The table below lists 10 films with (110) faces with their net spin moment per atom and work function. All of these values come from LDA calculations run in VASP. The geometry of each crystal comes from an earlier relaxation with PBEsol.

| crystal | crystal structure | film | net moment per atom (μB) | work function (eV) |
|---|---|---|---|---|
| Fe2NiPt(110) | Pmmm | 6.3 Å | 1.7 | 5.403 |
| Fe3Si(110) | Fm-3m | 5.9 Å | 1.4 | 5.119 |
| FeNi2(110) | I4/mmm | 8.7 Å | 1.3 | 5.041 |
| MnRh2Sn(110) | Heusler | 8.8 Å | 1.1 | 4.873 |
| MnAlCo2(110) | Heusler | 9.9 Å | 1.0 | 5.017 |
| CoNiPd2(110) | Pmmm | 8.5 Å | 0.8 | 5.411 |
| TaMn2Al(110) | Heusler | 6.3 Å | 0.7 | 4.956 |
| TiCrN2(110) | P4/mmm | 8.3 Å | 0.6 | 3.712 |
| LiTiFePt(110) | F-43m | 6.2 Å | 0.3 | 4.146 |
| Sc2TiN3(110) | – | 10 Å, Ti at the surface | 0.1 | 3.958 |

Of all the crystals here, Fe2NiPt(110) has the largest net spin moment per atom, at 1.7 μB, and Sc2TiN3(110) has the smallest, at 0.1 μB. As a rough pattern, crystals with a larger work function also tend to have a larger net spin moment per atom, though not every pair follows it. Not every pair fits. For CoNiPd2(110) the work function is 5.411 eV and for FeNi2(110) it is 5.041 eV, so CoNiPd2(110) is ahead there. Its net spin moment per atom, however, is smaller: 0.8 μB for CoNiPd2(110), 1.3 μB for FeNi2(110). For Fe2NiPt(110) and CoNiPd2(110) the work function is almost equal, 5.403 eV versus 5.411 eV. The net spin moment per atom is not: 1.7 μB versus 0.8 μB. For the 3 crystals that contain titanium, the net spin moment per atom averages 0.3 μB, compared with 1.1 μB for the remaining ones.